Minimum optical phonon frequency, transverse speed of sound and Young's modulus of crystals of space group Cm that contain germanium, calculated values

Using LAMMPS 22 Jul 2025 at the Tersoff level, I obtained the minimum optical phonon frequency, transverse speed of sound and Young's modulus of 8 crystals of space group Cm that contain germanium, as listed below.

```
crystal  min. optical phonon at Γ (cm⁻¹)  transverse speed of sound (km/s)  Young's modulus (GPa)
SiGe11                            109.15                               3.4                 138.90
Si5Ge7                            104.42                               3.7                 138.32
SiGe                              142.85                               3.8                 137.77
Si7Ge5                            108.98                               3.9                 137.33
Si9Ge5                            103.49                               4.0                 137.24
Si9Ge                             145.29                               4.4                 133.49
Si11Ge                            132.84                               4.5                 133.22
Si13Ge                            122.52                               4.5                 133.02
```

Crystals with a higher transverse speed of sound mostly have a lower Young's modulus.